The table below lists the longitudinal speed of sound, Poisson's ratio, bulk modulus and transverse speed of sound of 14 crystals that contain hafnium, all of which I calculated with PET-OMat-S in UPET.

| crystal | structure | longitudinal speed of sound (km/s) | Poisson's ratio | bulk modulus (GPa) | transverse speed of sound (km/s) |
|---|---|---|---|---|---|
| HfTa2CrN4 | P3m1 | 5.04 | 0.3858 | 198.5 | 2.18 |
| Hf3Sn3N8 | R3 | 4.79 | 0.3678 | 126.1 | 2.19 |
| HfRuN2 | P-3m1 | 5.49 | 0.3421 | 233.5 | 2.69 |
| Hf3VCo4 | Im-3m | 4.49 | 0.3179 | 148.0 | 2.32 |
| Hf2CoNi3Si4 | P-4m2 | 5.63 | 0.3161 | 176.4 | 2.92 |
| MgHfSe3 | R-3 | 3.94 | 0.3150 | 59.7 | 2.05 |
| ZrHfCo4 | F-43m | 5.02 | 0.3109 | 164.7 | 2.63 |
| HfNbGa4 | Pmmm | 4.42 | 0.2842 | 102.9 | 2.43 |
| HfTiSiGe | Pm | 5.42 | 0.2665 | 137.0 | 3.06 |
| HfMoCN | R3m | 6.49 | 0.2663 | 271.1 | 3.66 |
| Zr3Hf2MoN6 | Cm | 6.70 | 0.2663 | 249.9 | 3.78 |
| Hf2TiNb2C2N3 | Imm2 | 6.82 | 0.2620 | 256.1 | 3.87 |
| HfTa3C4 | Pm-3m | 6.22 | 0.2371 | 290.0 | 3.65 |
| HfTaVC3 | P3m1 | 6.72 | 0.2193 | 266.7 | 4.03 |

On the whole, the longitudinal speed of sound is higher where the transverse speed of sound is higher. Compare HfNbGa4 and HfTa2CrN4. Although the transverse speed of sound of HfNbGa4 (2.43 km/s) is higher than that of HfTa2CrN4 (2.18 km/s), the longitudinal speed of sound of HfNbGa4 (4.42 km/s) is lower than that of HfTa2CrN4 (5.04 km/s). Of the crystals listed, Hf2TiNb2C2N3 has the highest longitudinal speed of sound, 6.82 km/s, and MgHfSe3 the lowest, 3.94 km/s.